**Results for point defects in crystals that contain sulfur: gap between filled and empty levels and maximum shift of a host atom**

This table covers 15 point defects in crystals that contain sulfur. The gap between filled and empty levels and maximum shift of a host atom shown for each were computed with r2SCAN+rVV10, and the runs were done in VASP 6.6.1.

| crystal | crystal structure | defect | gap between filled and empty levels (eV) | max. shift of a host atom (Å) |
|---|---|---|---|---|
| MnC2S2N2 | P-1 | N-on-C antisite, cell of 28 atoms | 1.079 | 0.52 |
| CdPbSeS | R3m | S interstitial, cell of 29 atoms | 1.004 | 0.70 |
| NiPS3 | C2/m | Ni-on-S antisite (site 2 of 2), cell of 30 atoms | 0.949 | 0.51 |
| ZrHf2Se4S2 | P3m1 | Zr-on-Hf antisite (next to 3 S and 3 Se), cell of 36 atoms | 0.651 | 0.03 |
| ZrPtTeS3 | P3m1 | S-on-Te antisite, cell of 24 atoms | 0.402 | 0.15 |
| PbS | P6_3mc | S vacancy, cell of 35 atoms | 0.298 | 0.16 |
| Mo4TeSe5S2 | P3m1 | S-on-Se antisite (site 2 of 5), cell of 36 atoms | 0.098 | 0.04 |
| WSeS | P-6m2 | W-on-S antisite, cell of 24 atoms | 0.049 | 0.08 |
| W2Te2SeS | P3m1 | W-on-Te antisite (site 2 of 2), cell of 24 atoms | 0.000 | 0.17 |
| WS2 | P6_3/mmc | W vacancy, cell of 23 atoms | 0.000 | 0.10 |
| PdSeS | Pca2_1 | Pd vacancy, cell of 23 atoms | 0.000 | 0.24 |
| GeSnTeS | R3m | Te vacancy, cell of 27 atoms | 0.000 | 0.72 |
| WTeS | P-6m2 | W-on-Te antisite (site 2 of 2), cell of 36 atoms | 0.000 | 0.17 |
| Mo4Te6SeS | P3m1 | S-on-Mo antisite (site 4 of 4), cell of 36 atoms | 0.000 | 0.34 |
| MoS2 | P6_3/mmc | Cu interstitial, cell of 25 atoms | 0.000 | 0.14 |

In this table, the Te vacancy in GeSnTeS has the largest maximum shift of a host atom, at 0.72 Å, and the Zr-on-Hf antisite in ZrHf2Se4S2 the smallest, at 0.03 Å. The gap between filled and empty levels and the maximum shift of a host atom do not show any clear connection across these crystals.